We computed the lattice parameter a and formation energy of 6 crystals of space group Cmm2 that contain arsenic at the PET-OMAD-S level in UPET 0.3.1, and the table gathers the values. The mean atomic mass in the table is not a calculated quantity. It follows directly from the chemical formula.

```
crystal	mean atomic mass (u)	a (Å)	formation energy (eV/atom)
Sc3Al3Ga2As8	59.66	8.1504	-0.51
AlGa3As2N2	51.75	7.1348	-0.28
Al3GaSb2As2	68.00	8.3464	-0.23
AlGa3Sb2As2	78.69	8.3397	-0.21
Mg3Sb2As2P2	58.69	8.5657	-0.10
AlGa3Bi2As2	100.49	8.4435	-0.08
```

Crystals with a larger lattice parameter a tend to have a higher formation energy as well, though not necessarily without exceptions. Compare Sc3Al3Ga2As8 and AlGa3As2N2. Sc3Al3Ga2As8 has the larger lattice parameter a, 8.1504 Å against 7.1348 Å, yet the formation energy of Sc3Al3Ga2As8, at −0.51 eV/atom, is lower than the −0.28 eV/atom of AlGa3As2N2. The mean lattice parameter a is 8.4173 Å among the 3 entries that contain antimony and 7.9096 Å among those that do not. Mg3Sb2As2P2 has the largest lattice parameter a in the table, at 8.5657 Å, and AlGa3As2N2 has the smallest lattice parameter a, at 7.1348 Å.